### Crystals of space group Fm-3m that contain oxygen: lattice parameter a and density

The table lists the lattice parameter a and density of 10 crystals of space group Fm-3m that contain oxygen, calculated with PBEsol in GPAW.

```
crystal    a (Å)  density (g/cm³)
SrCaTi2O6   7.75             4.56
NaCeTi2O6   7.70             5.16
Sr2YFeO6    8.01             5.38
SrTi2SnO6   7.80             5.57
Ba2ZrMoO6   8.19             6.74
K2TaBiO6    8.15             6.93
Ba2LuRuO6   8.24             7.68
BaBiO3      8.72             7.91
BaCaTa2O6   8.07             8.02
ZrRuPb2O6   8.04             8.98
```

Crystals with a higher density mostly had a larger lattice parameter a as well. Against this tendency, the lattice parameter a of ZrRuPb2O6 (8.04 Å) was smaller than that of Ba2ZrMoO6 (8.19 Å), even though its density was higher (8.98 g/cm³ against 6.74 g/cm³).

At 8.98 g/cm³, ZrRuPb2O6 showed the highest density of the table. SrCaTi2O6 showed the lowest density, at 4.56 g/cm³. Averaged over the 3 crystals that contain titanium, the density was 5.10 g/cm³. For the remaining crystals the mean was 7.38 g/cm³.